**Lattice parameter a and formation energy for crystals of space group I-4m2 that contain phosphorus**

These are my LDA results from SIESTA for 12 crystals of space group I-4m2 that contain phosphorus, listing the lattice parameter a and formation energy of each.

| crystal | a (Å) | formation energy (eV/atom) |
|---|---|---|
| Ga3AsP2 | 3.890 | -0.37 |
| Al3AsP2 | 3.906 | -0.56 |
| Ga3As2P | 3.937 | -0.35 |
| AlGa2As2P | 3.942 | -0.40 |
| Al3As2P | 3.949 | -0.53 |
| Ga3SbP2 | 3.990 | -0.25 |
| Ga3BiP2 | 4.030 | -0.15 |
| BaNiAgP2 | 4.105 | -0.54 |
| In3AsP2 | 4.194 | -0.21 |
| In3As2P | 4.242 | -0.22 |
| In3SbP2 | 4.299 | -0.12 |
| AlIn2Sb2P | 4.346 | -0.13 |

Of all the entries, In3SbP2 comes out with the highest formation energy (-0.12 eV/atom), while the lowest formation energy belongs to Al3AsP2 (-0.56 eV/atom). In general, the formation energy and the lattice parameter a go up together here. Where the formation energy is higher, the lattice parameter a tends to be larger too. I'd point to Ga3As2P and BaNiAgP2 as one exception. The formation energy is -0.35 eV/atom for Ga3As2P and -0.54 eV/atom for BaNiAgP2, while the lattice parameter a is 3.937 Å for Ga3As2P and 4.105 Å for BaNiAgP2, so the lattice parameter a of Ga3As2P is smaller despite its higher formation energy. I get a mean formation energy of -0.17 eV/atom for the 4 crystals that contain indium and -0.39 eV/atom for all others. The formation energy climbs steadily along Ga3AsP2 -0.37 eV/atom, Ga3SbP2 -0.25 eV/atom, Ga3BiP2 -0.15 eV/atom, where the only change is one element moving down the group.